# Calculated maximum shift of a host atom, outward shift of the neighbours, defect formation energy and gap between filled and empty levels of point defects in crystals that contain selenium

For this numerical experiment the maximum shift of a host atom, outward shift of the neighbours, defect formation energy and gap between filled and empty levels of 9 point defects in crystals that contain selenium were calculated with PBEsol, using the unnamed plane-wave code, and the results are collected in the following table.

| crystal | crystal structure | defect | max. shift of a host atom (Å) | mean outward shift of neighbours (Å) | defect formation energy (eV) | gap between filled and empty levels (eV) |
|---|---|---|---|---|---|---|
| ZnCdTeSe | Cm | Cd-on-Te antisite (site 2 of 3), cell of 24 atoms | 0.819 | −0.1 | 2.618 | 0.0 |
| CdCu2SnSe4 | I-42m | Sn vacancy, cell of 31 atoms | 0.256 | −0.3 | 2.907 | 0.0 |
| ZnIn2Se4 | I-4 | In vacancy (site 2 of 2), −1% biaxial strain in the (001) plane, cell of 34 atoms | 0.881 | −0.7 | 3.277 | 0.0 |
| Bi2Sb2Te5Se | – | Se-on-Bi antisite (next to 1 Se and 5 Te), sheet, cell of 20 atoms | 0.728 | 0.1 | 1.282 | 0.0 |
| Sb4Te3Se3 | C2/m | Se-on-Te antisite (6-fold site), cell of 30 atoms | 0.143 | −0.1 | −0.320 | 0.1 |
| Zn3Hg2Se5 | Imm2 | Hg-on-Se antisite (site 2 of 3), cell of 30 atoms | 0.743 | 0.0 | 2.205 | 0.4 |
| Mg2Zn3TeSe4 | R3m | Te-on-Se antisite (site 4 of 4), cell of 40 atoms | 0.153 | 0.1 | 0.995 | 0.6 |
| ZnCdSeS | Pmm2 | Se-on-S antisite, +0.75% biaxial strain in the (100) plane, cell of 32 atoms | 0.096 | 0.1 | 0.199 | 0.8 |
| Mo5Te2Se8 | – | Te-on-Se antisite (site 4 of 8), sheet, cell of 30 atoms | 0.065 | 0.0 | 0.696 | 1.5 |

A general tendency emerges from the data, in that a smaller maximum shift of a host atom is usually found in crystals with a larger gap between filled and empty levels. Not all crystals follow the trend, as the Hg-on-Se antisite in Zn3Hg2Se5 and the Sn vacancy in CdCu2SnSe4 show. The gap between filled and empty levels is larger for the Hg-on-Se antisite in Zn3Hg2Se5 (0.4 eV versus 0.0 eV), but the maximum shift of a host atom of the Hg-on-Se antisite in Zn3Hg2Se5, 0.743 Å, is larger than that of the Sn vacancy in CdCu2SnSe4, 0.256 Å. Each defect is taken as neutral, and its energy is counted for atoms exchanged with the pure elements.